### Table of surface energy and mean nearest-neighbour distance for films with (11-20) faces

Listed here are 11 films with (11-20) faces and their surface energy and mean nearest-neighbour distance, each value calculated by UPET 0.3.1 with PET-OMat-S.

```
crystal           crystal structure   film  surface energy (J/m²)  mean nearest-neighbour distance (Å)
Al2GaCu2(11-20)                P3m1  6.2 Å                  0.910                               2.4971
Al2GaAs3(11-20)                P3m1  6.0 Å                  0.694                               2.4643
TiAs(11-20)               NiAs type  9.0 Å                  1.263                               2.5269
MgZnO2(11-20)                   R3m  4.9 Å                  1.140                               1.9053
AlB2P3(11-20)                  P3m1  6.8 Å                  0.922                               2.0061
In5As4P(11-20)                  R3m  6.4 Å                  0.494                               2.6378
Al3CoNiAg(11-20)               P3m1  6.3 Å                  1.231                               2.5036
PdRuSi4(11-20)                 R-3m  6.0 Å                  1.142                               2.4212
B2PN(11-20)                    P3m1  7.2 Å                  0.016                               1.6295
LuF3(11-20)                   P-3m1  5.8 Å                  0.489                               2.1322
WSiC2(11-20)                 P6_3mc  7.8 Å                  1.942                               1.8982
```

The largest mean nearest-neighbour distance belongs to In5As4P(11-20) (2.6378 Å), the smallest mean nearest-neighbour distance to B2PN(11-20) (1.6295 Å). Sorting by mean nearest-neighbour distance gives no clear trend in surface energy.